## Crystals that contain phosphorus: mean nearest-neighbour distance, elastic constant C44 and formation energy

The mean nearest-neighbour distance, elastic constant C44 and formation energy given here for 7 crystals that contain phosphorus are computed values. They come from MACE-MPA-0 calculations carried out with MACE.

| crystal | mean nearest-neighbour distance (Å) | C44 (GPa) | formation energy (eV/atom) |
|---|---|---|---|
| AlB2PN2 (I-4m2) | 1.7523 | 111 | −0.6249 |
| Zn2GaPN4 (I-4) | 1.8032 | 140 | −0.4584 |
| Al3BP2N2 (P-4m2) | 1.9658 | 95 | −0.7934 |
| Sc2AlGa3P6 (P31m) | 2.4112 | 23 | −0.5863 |
| Li4ZnP2 (R-3m) | 2.4242 | 5 | −0.5596 |
| Hg3P2 (Ia-3) | 2.5725 | 9 | 0.2532 |
| Y4P2Se3 (P-6m2) | 2.8274 | 10 | −1.3256 |

Of all crystals listed, Zn2GaPN4 has the highest elastic constant C44 (140 GPa). Li4ZnP2 has the lowest elastic constant C44 (5 GPa). In this table, the elastic constant C44 mostly falls as the mean nearest-neighbour distance rises. A few crystals may depart from this. Y4P2Se3 and Li4ZnP2 run against this trend. Y4P2Se3 has the larger mean nearest-neighbour distance (2.8274 Å against 2.4242 Å). Yet its elastic constant C44 is higher, at 10 GPa against 5 GPa. 3 crystals in the table contain nitrogen. Their mean elastic constant C44 is 115 GPa. The remaining crystals average 12 GPa.